Listed below are the Young's modulus and static permittivity of 7 crystals that contain scandium, as calculated using PBEsol and the VASP code.

| crystal | structure | Young's modulus (GPa) | static relative permittivity |
|---|---|---|---|
| ScAuO2 | R-3m | 118 | 15.0 |
| ScInSiGeO7 | P1 | 147 | 11.2 |
| ScInO3 | R3c | 186 | 16.5 |
| ScGaO3 | R3c | 204 | 18.0 |
| YScAlInN4 | P2/m | 282 | 38.1 |
| ScInN2 | Pmmn | 286 | 42.1 |
| ScAl2In3N6 | C2/m | 310 | 35.5 |

Of all entries, ScInN2 shows the highest static permittivity, 42.1, and ScInSiGeO7 the lowest, 11.2. In general, a higher static permittivity is accompanied by a higher Young's modulus.

Not all crystals follow this pattern. The static permittivity is higher for ScAuO2 (15.0) than for ScInSiGeO7 (11.2), whereas the Young's modulus of ScAuO2 (118 GPa) is lower than that of ScInSiGeO7 (147 GPa). Averaged over the 4 crystals that contain oxygen, the static permittivity is 15.2, and over the others 38.6.